Screening of point defects in crystals that contain oxygen: change in volume per atom and distance to the site's neighbours

This table reports calculated change in volume per atom and distance to the site's neighbours for 10 point defects in crystals that contain oxygen. All values come from PBE calculations performed in VASP.

| crystal | crystal structure | defect | change in volume (%) | mean distance to neighbours (Å) |
|---|---|---|---|---|
| Ag2PbO2 | C2/c | 12.5% N | 0.3 | 2.2026 |
| SnSiO4 | Cmmm | 12.5% N, +3% biaxial strain in the (010) plane | 0.7 | 2.0811 |
| LaCuSO | P4/nmm | 25% As | 2.3 | 2.4503 |
| BaO | rock salt | La-doped, cell of 32 atoms | -1.7 | 2.5282 |
| TiWO5 | Pmn2_1 | 5% N | -0.2 | 1.8715 |
| ZnSnO2 | Pm | 12.5% N | -2.1 | 2.0718 |
| K2TaNbO6 | Pmm2 | Hf-doped, cell of 40 atoms | 1.1 | 2.0919 |
| LiBiO3 | R-3c | 8.33% N | 0.9 | 2.1564 |
| YAl2BiO6 | R32 | Mg-doped, cell of 40 atoms | -0.8 | 2.1078 |
| WO3 | ReO3 type | 8.33% N | 1.1 | 1.9319 |

La-doped BaO shows the largest distance to the site's neighbours in the set, 2.5282 Å, while the smallest distance to the site's neighbours, 1.8715 Å, is found for TiWO5 with 5% N. The data do not indicate a systematic dependence of the distance to the site's neighbours on the change in volume per atom.